What follows is a table of 8 crystals of space group R3c together with their lattice parameter a and bulk modulus. The values are not measured but calculated, using r2SCAN as implemented in the unnamed code.

| crystal | a (Å) | bulk modulus (GPa) |
|---|---|---|
| MgSiO3 | 4.8288 | 243.5 |
| ScGaO3 | 5.1676 | 193.9 |
| LuGaO3 | 5.3329 | 161.6 |
| GdGaO3 | 5.4511 | 153.8 |
| CdTiO3 | 5.3545 | 150.2 |
| LiTaO3 | 5.1366 | 133.9 |
| NaNbO3 | 5.4877 | 118.8 |
| NaBiO3 | 5.6731 | 108.5 |

The bulk moduli range from 108.5 GPa for NaBiO3 up to 243.5 GPa for MgSiO3. The lattice parameter a broadly moves against the bulk modulus, so that crystals whose bulk modulus is higher tend to have a lattice parameter a that is smaller. The tendency does not hold everywhere. Compared with LiTaO3, LuGaO3 has the higher bulk modulus (161.6 GPa against 133.9 GPa) but a lattice parameter a that is larger, 5.3329 Å against 5.1366 Å.